The table collects calculated electron affinity and surface energy for 7 films with (11-20) faces. The method was r2SCAN, and the program GPAW 26.7.0.

```
crystal	crystal structure	film	electron affinity (eV)	surface energy (J/m²)
CaCd2P2(11-20)	P-3m1	8.5 Å	3.40	0.844
SiGe2C(11-20)	P3m1	8.8 Å	4.65	0.725
CaBe2As2(11-20)	P-3m1	3.9 Å	2.31	0.629
GaInSb2(11-20)	R3m	6.8 Å	4.51	0.500
GeSnTeSe(11-20)	R3m	10.5 Å	4.11	0.316
ZnCdHgTe3(11-20)	P3m1	9.0 Å	3.84	0.205
KAsF6(11-20)	R-3	3.7 Å	3.03	0.117
```

There is no obvious connection here between electron affinity and surface energy. No crystal in the table exceeds SiGe2C(11-20) in electron affinity, which reaches 4.65 eV there, and none falls below CaBe2As2(11-20), at 2.31 eV.